### Results for point defects in crystals that contain aluminium: maximum atomic spin moment, distance to the site's neighbours, change in volume per atom and substitution energy

Calculations with PBEsol in the unnamed code give the maximum atomic spin moment, distance to the site's neighbours, change in volume per atom and substitution energy for each of the 11 point defects in crystals that contain aluminium in the table.

| crystal | crystal structure | defect | max. spin moment of an atom (μB) | mean distance to neighbours (Å) | change in volume (%) | substitution energy (eV) |
|---|---|---|---|---|---|---|
| MnAl | P4/mmm | Ga-doped, cell of 32 atoms | 2.3 | 2.627 | -0.048 | 0.2 |
| Mn2AlB2 | Cmmm | Fe-doped, cell of 25 atoms | 1.2 | 2.117 | 0.341 | 0.2 |
| MnAlFe2 | Heusler | Zn-doped, cell of 32 atoms | 2.1 | 2.470 | 1.171 | 1.0 |
| AlRu | CsCl type | Mn-doped, cell of 32 atoms | 2.5 | 2.551 | -0.291 | 1.1 |
| VAl2Fe4W | P4/mmm | Zn-doped, cell of 32 atoms | 0.8 | 2.535 | 1.246 | 1.4 |
| MnAl2FeRh4 | P4/mmm | Ag-doped, cell of 32 atoms | 3.6 | 2.625 | 0.792 | 1.7 |
| ScAl2GaN4 | Pm | Cd-doped, cell of 32 atoms | 0.1 | 2.170 | 2.223 | 3.9 |
| NbAlO4 | Pbcn | N-doped, cell of 48 atoms | 0.5 | 2.034 | 0.452 | 5.1 |
| GaAl3N4 | Pm | Cd-doped, cell of 32 atoms | 0.3 | 2.170 | 2.707 | 5.8 |
| MgAl2O4 | Cmcm | Co-doped, cell of 70 atoms | 2.8 | 1.998 | 0.478 | 6.2 |
| LaYAl2O6 | R32 | Cd-doped, cell of 40 atoms | 0.1 | 2.144 | 4.207 | 8.2 |

As a tendency, a larger maximum atomic spin moment goes with a smaller change in volume per atom. A few crystals may depart from it. The trend does not hold for Zn-doped MnAlFe2 and N-doped NbAlO4. Although Zn-doped MnAlFe2 has the larger maximum atomic spin moment, 2.1 μB compared with 0.5 μB, its change in volume per atom of 1.171 % is larger than that of N-doped NbAlO4, 0.452 %. The change in volume per atom ranges from -0.291 % for Mn-doped AlRu to 4.207 % for Cd-doped LaYAl2O6.